Calculations with r2SCAN+D3(BJ) in VASP 6.6.1 gave the electron affinity, band gap and ionisation energy of 6 sheets that contain iodine. The table shows the results. All structures were first relaxed with PBE+D3(BJ). The calculations here used those structures.

\begin{tabular}{lrrrr}
\hline
crystal & form & electron affinity (eV) & band gap (eV) & ionisation energy (eV) \\
\hline
MgI2 & 2 layers & 2.5 & 4.196 & 6.7 \\
PbI2 & single layer & 3.6 & 3.008 & 6.6 \\
BiSbI6 & single layer & 3.8 & 2.583 & 6.4 \\
SnPb3I8 & 2 layers & 3.7 & 2.494 & 6.2 \\
NdIO & single layer & 4.9 & 1.638 & 6.5 \\
CdGeI6 & 2 layers & 6.0 & 0.320 & 6.3 \\
\hline
\end{tabular}

The ionisation energy is highest for MgI2, at 6.7 eV. It is lowest for SnPb3I8, at 6.2 eV. There is a trend between the band gap and the ionisation energy. Crystals with a larger band gap mostly show a higher ionisation energy. An exception is BiSbI6. Its band gap of 2.583 eV is larger than the 1.638 eV of NdIO. Its ionisation energy of 6.4 eV is lower than the 6.5 eV of NdIO.